**Crystals of space group P6/mmm: volume per atom and density**

For this table we took 19 crystals of space group P6/mmm and ran PBE+D3(BJ) calculations in VASP to get their volume per atom and density. The mean atomic mass column came from the formulas, not from the calculations.

```json
[
  {"crystal": "TlPt", "volume per atom (Å³)": 23.47, "mean atomic mass (u)": 200, "density (g/cm³)": 14.1},
  {"crystal": "Hf", "volume per atom (Å³)": 21.54, "mean atomic mass (u)": 178, "density (g/cm³)": 13.8},
  {"crystal": "Mo", "volume per atom (Å³)": 16.31, "mean atomic mass (u)": 96, "density (g/cm³)": 9.8},
  {"crystal": "Zr", "volume per atom (Å³)": 22.20, "mean atomic mass (u)": 91, "density (g/cm³)": 6.8},
  {"crystal": "HfB2", "volume per atom (Å³)": 9.71, "mean atomic mass (u)": 67, "density (g/cm³)": 11.4},
  {"crystal": "YSi2", "volume per atom (Å³)": 18.42, "mean atomic mass (u)": 48, "density (g/cm³)": 4.4},
  {"crystal": "RbCl4", "volume per atom (Å³)": 30.39, "mean atomic mass (u)": 45, "density (g/cm³)": 2.5},
  {"crystal": "Sc", "volume per atom (Å³)": 23.28, "mean atomic mass (u)": 45, "density (g/cm³)": 3.2},
  {"crystal": "ZrB2", "volume per atom (Å³)": 10.02, "mean atomic mass (u)": 38, "density (g/cm³)": 6.2},
  {"crystal": "ScSi2", "volume per atom (Å³)": 16.23, "mean atomic mass (u)": 34, "density (g/cm³)": 3.4},
  {"crystal": "NaP6", "volume per atom (Å³)": 21.30, "mean atomic mass (u)": 30, "density (g/cm³)": 2.3},
  {"crystal": "Mg", "volume per atom (Å³)": 23.92, "mean atomic mass (u)": 24, "density (g/cm³)": 1.7},
  {"crystal": "TiB2", "volume per atom (Å³)": 8.29, "mean atomic mass (u)": 23, "density (g/cm³)": 4.6},
  {"crystal": "SrC8", "volume per atom (Å³)": 11.46, "mean atomic mass (u)": 20, "density (g/cm³)": 3.0},
  {"crystal": "TiC8", "volume per atom (Å³)": 8.75, "mean atomic mass (u)": 16, "density (g/cm³)": 3.0},
  {"crystal": "MgB2", "volume per atom (Å³)": 9.27, "mean atomic mass (u)": 15, "density (g/cm³)": 2.7},
  {"crystal": "TiC12", "volume per atom (Å³)": 8.78, "mean atomic mass (u)": 15, "density (g/cm³)": 2.8},
  {"crystal": "LiB8", "volume per atom (Å³)": 6.41, "mean atomic mass (u)": 10, "density (g/cm³)": 2.7},
  {"crystal": "HC2", "volume per atom (Å³)": 9.61, "mean atomic mass (u)": 8, "density (g/cm³)": 1.4}
]
```

We saw volume per atom follow mean atomic mass in the main, so that a higher mean atomic mass usually went with a larger volume per atom. One exception was Mo against Mg. Mo had the higher mean atomic mass (96 u against 24 u), yet its volume per atom was smaller, 16.31 Å³ against 23.92 Å³. When we split the table, the 5 crystals that contain boron averaged a volume per atom of 8.74 Å³ and the rest one of 18.26 Å³.